### Substitution energy and distance to the site's neighbours of boron-doped crystals

Calculations with PBEsol in Quantum ESPRESSO were carried out for 7 boron-doped crystals. The table lists the resulting substitution energy and distance to the site's neighbours.

| crystal | crystal structure | defect | substitution energy (eV) | mean distance to neighbours (Å) |
|---|---|---|---|---|
| TiTa2C3 | P-3m1 | B-doped, cell of 24 atoms | 0.1 | 2.2377 |
| Zr4HfC2N3 | R3m | B-doped, cell of 30 atoms | 1.1 | 2.3393 |
| Nb4CoP | P4/mcc | B-doped, cell of 24 atoms | 1.2 | 2.5090 |
| Ti4AlInC2 | P-6m2 | B-doped, cell of 32 atoms | 1.4 | 2.1491 |
| ZrN | rock salt | B-doped, cell of 54 atoms | 2.8 | 2.2959 |
| Ti3CrN4 | P4/mmm | B-doped, cell of 32 atoms | 2.9 | 2.1272 |
| Ti2AlN | P6_3/mmc | B-doped, cell of 32 atoms | 3.2 | 2.1163 |

A higher substitution energy mostly went together with a smaller distance to the site's neighbours. B-doped Nb4CoP and B-doped TiTa2C3 went against this trend. B-doped Nb4CoP had the higher substitution energy of the two (1.2 eV against 0.1 eV), yet its distance to the site's neighbours was larger: 2.5090 Å against 2.2377 Å. The upper end of the distance to the site's neighbours range was 2.5090 Å, for B-doped Nb4CoP. The lower end was 2.1163 Å, for B-doped Ti2AlN. All defects were neutral, and their energies referred to atoms exchanged with the pure elements.